# Calculated mean nearest-neighbour distance, bulk modulus, minimum direct gap and refractive index for crystals of three elements

The values in the following table are mean nearest-neighbour distance, bulk modulus, minimum direct gap and refractive index for 8 crystals of three elements, all computed with AM05 in VASP 6.6.1.

\begin{tabular}{lrrrrr}
\hline
crystal & structure & mean nearest-neighbour distance (Å) & bulk modulus (GPa) & minimum direct gap (eV) & long-wavelength refractive index \\
\hline
B3PN2 & I-4m2 & 1.6683 & 275 & 1.44 & 2.85 \\
HfPdGe & half-Heusler & 2.6203 & 151 & 1.50 & 4.29 \\
TiPdGe & half-Heusler & 2.5456 & 149 & 1.52 & 4.64 \\
Be4Se3O & P-43m & 1.9376 & 95 & 1.62 & 2.47 \\
LiAgF2 & P3m1 & 1.9325 & 50 & 1.87 & 1.78 \\
HfGeO4 & I-4m2 & 1.9398 & 189 & 3.32 & 2.05 \\
TiSiO4 & F-43m & 1.6557 & 116 & 4.27 & 1.61 \\
Sr2SiO4 & I4/mmm & 2.0283 & 133 & 4.64 & 1.95 \\
\hline
\end{tabular}

On the whole, the refractive index falls as the minimum direct gap rises: where the minimum direct gap is larger, the refractive index is mostly lower. The tendency does not hold for TiPdGe and B3PN2. Although TiPdGe has the larger minimum direct gap, 1.52 eV compared with 1.44 eV, its refractive index of 4.64 is higher than the 2.85 of B3PN2. The highest refractive index in the table belongs to TiPdGe (4.64), the lowest to TiSiO4 (1.61). Taking the 3 crystals that contain germanium separately, their mean refractive index comes to 3.66, while the others average 2.13.